### Computed formation energy, density and mean nearest-neighbour distance for crystals that contain carbon

Here are the formation energy, density and mean nearest-neighbour distance of 8 crystals that contain carbon, as obtained from SevenNet-l3i5 calculations with SevenNet. The mean atomic mass is given by the composition, so it does not come out of the calculations.

```
crystal,structure,formation energy (eV/atom),density (g/cm³),mean atomic mass (u),mean nearest-neighbour distance (Å)
SiC,Pmm2,0.49,3.011,20.0,1.84
SiPbC2,P6_3mc,0.84,7.668,64.8,1.99
Si3GeSnC3,P3m1,0.32,4.532,39.0,2.01
NbVC2,R-3m,-0.45,6.791,42.0,2.15
TiNbC2,R-3m,-0.74,6.323,41.2,2.20
TaNbC2,C2/m,-0.58,10.902,74.5,2.24
Ti3Nb3Al2C4,P3m1,-0.72,5.484,43.7,2.27
ZrTaC2,P-6m2,-0.18,9.672,74.0,2.32
```

There is a tendency for the formation energy to be lower where the mean nearest-neighbour distance is larger. An exception to this is ZrTaC2 compared with TiNbC2. Its mean nearest-neighbour distance is larger (2.32 Å against 2.20 Å), and still its formation energy (-0.18 eV/atom) is higher than that of TiNbC2 (-0.74 eV/atom). SiPbC2 has the highest formation energy in the table at 0.84 eV/atom, and TiNbC2 the lowest formation energy at -0.74 eV/atom.